**Calculated effective hole mass and minimum direct gap of crystals that contain arsenic**

The table below lists the calculated effective hole mass and minimum direct gap of 9 crystals that contain arsenic, obtained with rSCAN in VASP. Structural relaxation was not part of these runs: it had been done before with r2SCAN. Only the mean atomic mass was obtained without calculation, simply from the formula.

| crystal | hole mass (mₑ) | minimum direct gap (eV) | mean atomic mass (u) |
|---|---|---|---|
| In3AsP2 (I-4m2) | 0.124 | 0.65 | 80.22 |
| Li6AsPO8 (P23) | 1.954 | 5.35 | 17.22 |
| AlIn2AsP2 (P3m1) | 0.211 | 1.42 | 65.58 |
| Al6SbAsP4 (C222) | 0.316 | 1.48 | 40.21 |
| Al5GaAs2P4 (Cm) | 0.379 | 1.91 | 39.86 |
| Al3Ga3AsP5 (P3m1) | 0.354 | 1.83 | 43.33 |
| Al4GaSb2As3 (R3m) | 0.200 | 0.40 | 64.59 |
| AlGaIn4As6 (Cm) | 0.077 | 0.42 | 83.79 |
| Al4SbAs3 (Amm2) | 0.248 | 1.14 | 56.81 |

The effective hole mass ranges from 0.077 mₑ for AlGaIn4As6 up to 1.954 mₑ for Li6AsPO8. Mean atomic mass and effective hole mass tend to move in opposite directions here, a higher mean atomic mass mostly coming with a smaller effective hole mass. Compare AlIn2AsP2 with Al4GaSb2As3. With 65.58 u against 64.59 u, AlIn2AsP2 has the higher mean atomic mass, and still its effective hole mass is larger: 0.211 mₑ against 0.200 mₑ. These calculations say nothing about whether each crystal can be made, and some are known only on paper.